## Crystals that contain oxygen: band gap and volume per atom

This table gives the band gap and volume per atom of 15 crystals that contain oxygen as calculated with RPBE in GPAW. No calculation enters the mean atomic mass, which follows from the composition given by each formula.

| crystal | band gap (eV) | mean atomic mass (u) | volume per atom (Å³) |
|---|---|---|---|
| SiGeO4 (Cmmm) | 2.407 | 27.45 | 9.123 |
| K2TaNbO6 (P4/mmm) | 1.546 | 44.80 | 13.344 |
| TiSi2O6 (C222) | 4.025 | 22.23 | 16.441 |
| TiSiO4 (F-43m) | 3.943 | 23.32 | 21.486 |
| GeO2 (rutile) | 0.975 | 34.88 | 9.993 |
| Mn2TeO (P3m1) | 0.000 | 63.37 | 20.401 |
| MgSiO3 (R3c) | 4.667 | 20.08 | 8.918 |
| Ag2O (Pn-3m) | 0.000 | 77.25 | 19.598 |
| GeSnO4 (Cmmm) | 0.556 | 42.56 | 11.355 |
| Cu2O (Pn-3m) | 0.377 | 47.70 | 14.046 |
| ZnCdO2 (Pmc2_1) | 0.179 | 52.45 | 14.940 |
| TiSnPb2O6 (I4/m) | 2.201 | 67.70 | 13.504 |
| SnO2 (I4_1/amd) | 1.319 | 50.24 | 14.401 |
| ZrTiPb2O6 (I4/m) | 2.164 | 64.95 | 13.726 |
| ZnCdC2O6 (R-3) | 2.978 | 29.78 | 11.288 |

In most pairs of crystals, the one with the higher mean atomic mass has the smaller band gap. TiSnPb2O6 and GeSnO4 go against this tendency: TiSnPb2O6 has the higher mean atomic mass (67.70 u against 42.56 u), yet its band gap is larger, 2.201 eV against 0.556 eV. For the 4 crystals that contain silicon, the band gap averages 3.760 eV. The others average 1.118 eV.